## Calculated density of states near the Fermi level and work function for films with (100) faces that contain carbon

Below are 11 films with (100) faces that contain carbon with their density of states near the Fermi level and work function, each calculated with PBEsol using SIESTA 5.4.2. All calculations use structures relaxed earlier with PBE.

```
crystal         crystal structure                     film  DOS within 0.2 eV of the Fermi level (states/eV per atom)  work function (eV)
Hf5C2N3(100)                 R-3m                    8.3 Å                                                      0.464                 4.5
Ta3NbWC5(100)                   –    9 Å, W at the surface                                                      0.409                 4.5
Zr3Ta2C5(100)                R-3m                   11.2 Å                                                      0.475                 4.2
Ta4NbC5(100)                    –   9 Å, Ta at the surface                                                      0.287                 3.9
TaNbCN(100)                  Imm2                    7.5 Å                                                      0.676                 3.9
Ta6SiC5(100)                    –  10 Å, Ta at the surface                                                      0.366                 3.8
TiTa3NbC5(100)                  –   9 Å, Ti at the surface                                                      0.384                 3.7
Ti2SiC(100)                Pmn2_1                    6.0 Å                                                      0.411                 3.7
Hf4CN(100)                   Cmmm                    3.8 Å                                                      0.925                 3.5
Ti4CN(100)                   Cmmm                    3.5 Å                                                      0.995                 3.3
Ti6CN5(100)                  C2/m                   13.6 Å                                                      0.394                 2.9
```

Work function and density of states near the Fermi level show no clear relation in this table. Ti4CN(100) has the highest density of states near the Fermi level in the table (0.995 states/eV per atom), and Ta4NbC5(100) has the lowest (0.287 states/eV per atom). The density of states near the Fermi level averages 0.691 states/eV per atom over the 5 crystals that contain nitrogen and 0.389 states/eV per atom over all others.